Point defects in crystals that contain lanthanum compared by maximum gap near the Fermi level and change in volume per atom

Using VASP and the PBEsol method, we computed the maximum gap near the Fermi level and change in volume per atom for 12 point defects in crystals that contain lanthanum, and the table gathers them in one place.

| crystal | crystal structure | defect | max. gap near the Fermi level (eV) | change in volume (%) |
|---|---|---|---|---|
| LaMg2TaO6 | R-3 | Ba-doped, cell of 40 atoms | 4.0 | 1.7 |
| LaYTa2O8 | C2 | Nb-doped, cell of 24 atoms | 3.7 | 0.0 |
| La2ScAlO6 | R-3 | Ti-doped, cell of 40 atoms | 3.7 | -0.9 |
| La2TaNbO8 | P2 | Y-doped, cell of 24 atoms | 3.5 | -2.7 |
| LaYO3 | P-3m1 | 16.7% N | 3.4 | 1.3 |
| KLaTi2O6 | P4/mmm | 12.5% Sb | 2.1 | 1.5 |
| LaTaO4 | Cmc2_1 | N-doped, cell of 24 atoms | 2.0 | -0.4 |
| LaAuO2 | P6_3/mmc | 25% Cd | 1.7 | -3.3 |
| LaCO | C2/m | B-doped, cell of 24 atoms | 1.6 | 0.3 |
| LaTiNO2 | I2_12_12_1 | Zr-doped, cell of 30 atoms | 1.6 | -1.3 |
| CsLaAsCl | R3m | Se-doped, cell of 28 atoms | 1.5 | 0.2 |
| La3FeO6 | Cmc2_1 | 8.33% N | 0.5 | 0.3 |

Of all the crystals in the table, Ba-doped LaMg2TaO6 has the largest maximum gap near the Fermi level, at 4.0 eV, and La3FeO6 with 8.33% N has the smallest, at 0.5 eV. Knowing the change in volume per atom of a crystal here tells us little about its maximum gap near the Fermi level. On average, the maximum gap near the Fermi level is 3.3 eV for the 4 crystals that contain tantalum and 2.0 eV for the remaining ones.